# Mean nearest-neighbour distance and work function for films that contain silver

The table below gives calculated mean nearest-neighbour distance and work function for 10 films that contain silver, obtained with PBEsol as implemented in GPAW 26.7.0.

```
crystal        crystal structure                     film  mean nearest-neighbour distance (Å)  work function (eV)
AgAu2Sn(001)                Cmcm                    7.4 Å                                 2.87                 4.7
LiCdAg2(110)             Heusler                    4.6 Å                                 2.80                 3.8
Cu3Ag(111)            Cu3Au type                    6.4 Å                                 2.57                 4.9
Al2Ag3(111)                    –  12 Å, Al at the surface                                 2.82                 4.3
AgSnPb(110)                 Fmmm                    9.9 Å                                 2.90                 4.1
In3Ag2Au(110)                  –   8 Å, Ag at the surface                                 2.92                 4.3
Li2AgGe(110)             Heusler                    8.7 Å                                 2.70                 3.4
In2Ag(0001)                    –   7 Å, In at the surface                                 2.85                 3.8
AgSn(111)                      –  10 Å, Sn at the surface                                 2.90                 4.0
ScAg(110)              CsCl type                   12.0 Å                                 2.86                 3.7
```

In3Ag2Au(110) has the largest mean nearest-neighbour distance of all entries, at 2.92 Å. At the other end is Cu3Ag(111), with 2.57 Å. No consistent link between mean nearest-neighbour distance and work function is apparent in these data. For AgAu2Sn(001) and ScAg(110), the mean nearest-neighbour distance is much the same, 2.87 Å as against 2.86 Å. The work function is not: 4.7 eV for AgAu2Sn(001) and 3.7 eV for ScAg(110).